The table below lists the mean nearest-neighbour distance, ionisation energy and electron affinity of 11 films that contain rubidium, all calculated with PBE in VASP.

| crystal | crystal structure | film | mean nearest-neighbour distance (Å) | ionisation energy (eV) | electron affinity (eV) |
|---|---|---|---|---|---|
| CsRb2Bi(0001) | – | 12 Å, Cs at the surface | 3.8741 | 1.941 | 1.84 |
| Rb2KBi(0001) | – | 12 Å, K at the surface | 3.7979 | 2.414 | 2.30 |
| RbKLa2Te4(010) | C2/m | 7.1 Å | 3.2443 | 4.091 | 2.85 |
| CsRbLu2Se4(010) | C2/m | 10.4 Å | 2.9373 | 4.040 | 2.20 |
| RbLuSe2(11-20) | R-3m | 8.3 Å | 2.9002 | 4.444 | 2.30 |
| RbF(001) | rock salt | 17.2 Å | 2.8443 | 5.672 | 0.81 |
| Cs3RbK2Au6Se6(010) | – | 11 Å, K at the surface | 2.8001 | 4.090 | 2.59 |
| CsRbAu2Se2(010) | Amm2 | 3.6 Å | 2.7905 | 3.822 | 2.51 |
| Cs3RbAg2Au6Se6(010) | – | 11 Å, Ag at the surface | 2.6892 | 4.574 | 3.55 |
| Rb2SnF6(10-10) | P-3m1 | 5.4 Å | 2.2189 | 7.132 | 1.94 |
| RbAsF6(11-20) | R-3 | 11.7 Å | 1.9307 | 9.359 | 4.42 |

Among the entries, CsRb2Bi(0001) has the largest mean nearest-neighbour distance at 3.8741 Å, while RbAsF6(11-20) has the smallest, at 1.9307 Å. The ionisation energy and the mean nearest-neighbour distance tend to move in opposite directions: where the ionisation energy is higher, the mean nearest-neighbour distance is mostly smaller. RbKLa2Te4(010) and CsRbAu2Se2(010) go against this: RbKLa2Te4(010) has the higher ionisation energy of the two (4.091 eV against 3.822 eV), yet its mean nearest-neighbour distance is larger (3.2443 Å against 2.7905 Å).